### Shear modulus, transverse speed of sound and volume per atom for a set of crystals of the Cu3Au type

Listed below are the shear modulus, transverse speed of sound and volume per atom of 12 crystals of the Cu3Au type, as calculated with PET-OMat-S in UPET 0.3.1.

| crystal | shear modulus (GPa) | transverse speed of sound (km/s) | volume per atom (Å³) |
|---|---|---|---|
| Ni3Si | 110.61 | 3.740 | 10.72 |
| MnNi3 | 90.45 | 3.257 | 11.25 |
| Cu3Ir | 51.84 | 2.025 | 12.58 |
| PdIr3 | 125.86 | 2.552 | 14.67 |
| Pd3Ru | 75.86 | 2.543 | 14.87 |
| Al3Cu | 26.86 | 2.595 | 15.04 |
| NbZn3 | 70.07 | 2.990 | 15.32 |
| AuPt3 | 38.49 | 1.383 | 16.13 |
| LuAl3 | 62.57 | 3.310 | 18.60 |
| Cd3Mo | 55.11 | 2.417 | 19.06 |
| CeSn3 | 29.37 | 1.937 | 26.31 |
| PrTl3 | 13.85 | 1.130 | 28.87 |

Of all entries, PrTl3 has the largest volume per atom (28.87 Å³) and Ni3Si the smallest (10.72 Å³). Across the table, a smaller volume per atom is mostly found in crystals whose shear modulus is higher. Against this tendency, Cd3Mo has a higher shear modulus than Al3Cu (55.11 GPa against 26.86 GPa) but a larger volume per atom (19.06 Å³ against 15.04 Å³). With a shear modulus of 70.07 GPa against 51.84 GPa for Cu3Ir, NbZn3 has the higher shear modulus of the two. Here too the tendency fails, since the volume per atom of NbZn3 (15.32 Å³) is larger than that of Cu3Ir (12.58 Å³).